**Calculated effective hole mass, formation energy and effective electron mass of crystals of space group P4/mmm that contain selenium**

Calculated values of the effective hole mass, formation energy and effective electron mass are given below for 6 crystals of space group P4/mmm that contain selenium. They were obtained with PBE, using VASP.

\begin{tabular}{lrrr}
\hline
crystal & hole mass (mₑ) & formation energy (eV/atom) & electron mass (mₑ) \\
\hline
Ba2Sr2TeSe3 & 0.43 & -1.96 & 0.4 \\
ZrPbSeO2 & 0.19 & -1.87 & 0.1 \\
Li6Se2ICl & 0.94 & -1.24 & 0.3 \\
Mg6TeSe2S3 & 0.49 & -1.19 & 0.3 \\
Li4PbSe2I2 & 0.95 & -1.03 & 0.3 \\
Mg4Te2SeS & 0.50 & -0.98 & 0.2 \\
\hline
\end{tabular}

In general, a larger effective hole mass is accompanied by a higher formation energy, although the relation is not strict. An exception is provided by Ba2Sr2TeSe3 and ZrPbSeO2. The effective hole mass is larger for Ba2Sr2TeSe3, at 0.43 mₑ compared with 0.19 mₑ, yet the formation energy of Ba2Sr2TeSe3 is lower, at -1.96 eV/atom compared with -1.87 eV/atom.